Data on Poisson's ratio and c-axis phonon-limited electron mobility at 300 K for crystals of space group P3m1

Using Quantum ESPRESSO with PBEsol, we calculated the Poisson's ratio and c-axis phonon-limited electron mobility at 300 K of 20 crystals of space group P3m1, and the results are collected in the table. For the mobility, the bands were fitted to HSE06 in VASP, and the electron–phonon couplings come from a GGA in Quantum ESPRESSO.

\begin{tabular}{lrr}
\hline
crystal & Poisson's ratio & c-axis phonon-limited electron mobility at 300 K (cm²/(V s)) \\
\hline
GaInP2 & 0.273 & 1508.1 \\
AlBAs2 & 0.231 & 608.8 \\
MgCdSe2 & 0.366 & 363.1 \\
ScGaInN3 & 0.278 & 293.0 \\
ZnBeSe2 & 0.279 & 113.2 \\
AlBPN & 0.225 & 477.4 \\
ZnSiN2 & 0.282 & 401.0 \\
YInN2 & 0.360 & 318.9 \\
BaAlSiH & 0.193 & 45.6 \\
ZnBeTeSe & 0.273 & 816.8 \\
Al2GaN3 & 0.262 & 482.2 \\
CaGaSiH & 0.196 & 165.9 \\
YAlN2 & 0.360 & 271.3 \\
YScAlN3 & 0.248 & 492.3 \\
AlInP2 & 0.289 & 159.1 \\
MgZnO2 & 0.355 & 135.8 \\
B3BiAs2 & 0.173 & 531.7 \\
MgGeN2 & 0.279 & 487.1 \\
MgZnSeS & 0.342 & 293.2 \\
AlIn2N3 & 0.316 & 1728.6 \\
\hline
\end{tabular}

Values of c-axis phonon-limited electron mobility at 300 K range from 45.6 cm²/(V s) for BaAlSiH up to 1728.6 cm²/(V s) for AlIn2N3. Between Poisson's ratio and c-axis phonon-limited electron mobility at 300 K, the table shows no evident link. Close in Poisson's ratio, at 0.273 and 0.278, the crystals GaInP2 and ScGaInN3 still differ markedly in c-axis phonon-limited electron mobility at 300 K, with 1508.1 cm²/(V s) and 293.0 cm²/(V s).